PW91 calculations in Quantum ESPRESSO gave the minimum direct gap, electron affinity and ionisation energy listed here for 6 films with (11-20) faces. Relaxation of the structures had been done with PBE, ahead of the calculations listed here.

| crystal | crystal structure | film | minimum direct gap (eV) | electron affinity (eV) | ionisation energy (eV) |
|---|---|---|---|---|---|
| In2PN(11-20) | P3m1 | 7.8 Å | 0.7 | 4.659 | 5.3 |
| Cd2AsCl(11-20) | P3m1 | 9.0 Å | 0.8 | 4.425 | 5.2 |
| Si5Ge(11-20) | P3m1 | 7.8 Å, H-capped | 1.3 | 3.534 | 4.8 |
| Mg2AsI(11-20) | R3m | 8.9 Å | 1.4 | 3.790 | 5.1 |
| NaBiTeSe(11-20) | R3m | 8.7 Å | 1.5 | 3.557 | 4.9 |
| CsKBr2(11-20) | R-3m | 9.9 Å | 3.8 | 1.732 | 5.5 |

Where the electron affinity was larger, the minimum direct gap was mostly smaller. Mg2AsI(11-20) and Si5Ge(11-20) did not fit the tendency. Mg2AsI(11-20) had the larger electron affinity, 3.790 eV against 3.534 eV, and still the larger minimum direct gap, 1.4 eV against 1.3 eV. In minimum direct gap, the table spanned 0.7 eV (In2PN(11-20)) to 3.8 eV (CsKBr2(11-20)).